**Films with (001) faces compared by surface energy and mean nearest-neighbour distance**

This table gives surface energy and mean nearest-neighbour distance for 7 films with (001) faces. None of these values are measured. They come from PET-OMat-S calculations carried out in UPET.

| crystal | crystal structure | film | surface energy (J/m²) | mean nearest-neighbour distance (Å) |
|---|---|---|---|---|
| Ti3Te4(001) | C2/m | 18.6 Å | 0.883 | 2.709 |
| Ni3Ag2Sn2(001) | C2/m | 10.2 Å | 1.008 | 2.535 |
| Co2PtSi6(001) | Immm | 17.3 Å | 1.634 | 2.325 |
| FeCo(001) | Imma | 7.9 Å | 2.274 | 2.414 |
| TaNi3(001) | Pmmn | 9.1 Å | 2.542 | 2.502 |
| Fe(001) | bcc | 21.3 Å | 2.666 | 2.454 |
| CoB(001) | Pnma | 5.9 Å | 2.850 | 1.894 |

Crystals with a larger mean nearest-neighbour distance mostly have a lower surface energy, though this is a tendency and not a strict rule. Compare TaNi3(001) with Co2PtSi6(001). Although TaNi3(001) has the larger mean nearest-neighbour distance (2.502 Å versus 2.325 Å), its surface energy of 2.542 J/m² is higher than the 1.634 J/m² of Co2PtSi6(001). CoB(001) has the highest surface energy in the table (2.850 J/m²), and Ti3Te4(001) the lowest (0.883 J/m²).